The table below lists the mean nearest-neighbour distance, surface energy and work function of 6 films that contain hafnium, which I calculated with r2SCAN in the unnamed code.

```
crystal,crystal structure,film,mean nearest-neighbour distance (Å),surface energy (J/m²),work function (eV)
HfTi4N4(001),I4/m,4.2 Å,2.079,1.6,2.67
HfTa2Nb2C5(010),Imm2,6.7 Å,2.176,1.6,3.38
Hf2InPt2Sb(110),I-42d,8.9 Å,2.683,1.9,4.29
Hf2TiC3(110),I4/mmm,4.5 Å,2.151,1.9,3.22
HfGaNi(10-10),P-62m,11.8 Å,2.530,2.4,4.05
Zr3HfN4(100),Imm2,6.3 Å,2.135,2.5,3.85
```

Sorting by work function roughly sorts by mean nearest-neighbour distance too, since larger work functions tend to come with larger mean nearest-neighbour distances. Zr3HfN4(100) and HfTa2Nb2C5(010) go against this. Zr3HfN4(100) has the larger work function of the two, 3.85 eV compared with 3.38 eV, but its mean nearest-neighbour distance, 2.135 Å, is smaller than the 2.176 Å of HfTa2Nb2C5(010).